Computed minimum direct gap, effective hole mass and mean nearest-neighbour distance for crystals that contain indium

This memo covers 9 crystals that contain indium. Their minimum direct gap, effective hole mass and mean nearest-neighbour distance come from r2SCAN+D3(BJ)-ATM calculations run in the unnamed code and are given in the table that follows. Whether all of these crystals can be made is not something these calculations show, and a few exist only on paper.

```
crystal           minimum direct gap (eV)  hole mass (mₑ)  mean nearest-neighbour distance (Å)
YV2InO8 (I-4)                        2.53            2.35                               1.8177
InOF (Fddd)                          2.18            0.83                               2.1377
Sc2AlIn2N5 (R3m)                     2.75            0.57                               2.2105
GaInS2 (P-6m2)                       1.57            0.52                               2.4293
GaInS2 (R3m)                         1.49            0.42                               2.4295
In2Cu2SeS3 (C2)                      0.32            0.26                               2.3579
Al2InSbP2 (P3m1)                     1.03            0.25                               2.4263
In5BN6 (P31m)                        0.44            0.19                               1.9080
In5As4P (I-4)                        0.33            0.06                               2.5945
```

The effective hole mass spans a range from 0.06 mₑ for In5As4P up to 2.35 mₑ for YV2InO8. The table shows a positive tendency between minimum direct gap and effective hole mass. A larger minimum direct gap mostly comes with a larger effective hole mass. In5BN6 and In2Cu2SeS3 go against this tendency. The minimum direct gap of In5BN6 (0.44 eV) is larger than that of In2Cu2SeS3 (0.32 eV), yet its effective hole mass (0.19 mₑ) is smaller than the effective hole mass of In2Cu2SeS3 (0.26 mₑ).